# Calculated Debye temperature and mean nearest-neighbour distance of crystals of space group P2/m

All entries in the table come from PET-MAD-S 1.6 calculations in UPET 0.3.1 and give the Debye temperature and mean nearest-neighbour distance of 12 crystals of space group P2/m.

```
crystal     elastic Debye temperature (K)  mean nearest-neighbour distance (Å)
TaNbRe2                             287.6                               2.7405
Zr4Si3Ge                            308.7                               2.7369
Mg2AlIn                             310.4                               3.0175
AlW7                                349.9                               2.7151
ScNbMo2                             365.2                               2.7835
Nb3WO8                              494.8                               1.9971
Na2LiSc3S6                          536.5                               2.5524
HfTiRu2O8                           544.1                               1.9832
ScInN2                              612.4                               2.2642
ZrWMo2N4                            619.8                               2.1854
HfNbMo2N4                           634.1                               2.2067
YSc4InN6                            717.5                               2.2667
```

Crystals with a larger mean nearest-neighbour distance tend to have a lower Debye temperature. YSc4InN6 runs against this trend: its mean nearest-neighbour distance is larger than that of Nb3WO8 (2.2667 Å against 1.9971 Å), yet its Debye temperature is higher (717.5 K against 494.8 K). The same kind of exception is seen for HfNbMo2N4 relative to HfTiRu2O8. The mean nearest-neighbour distance of HfNbMo2N4 is larger at 2.2067 Å versus 1.9832 Å, yet its Debye temperature of 634.1 K is higher than the 544.1 K found for HfTiRu2O8. The mean nearest-neighbour distance is largest for Mg2AlIn, at 3.0175 Å, and smallest for HfTiRu2O8, at 1.9832 Å.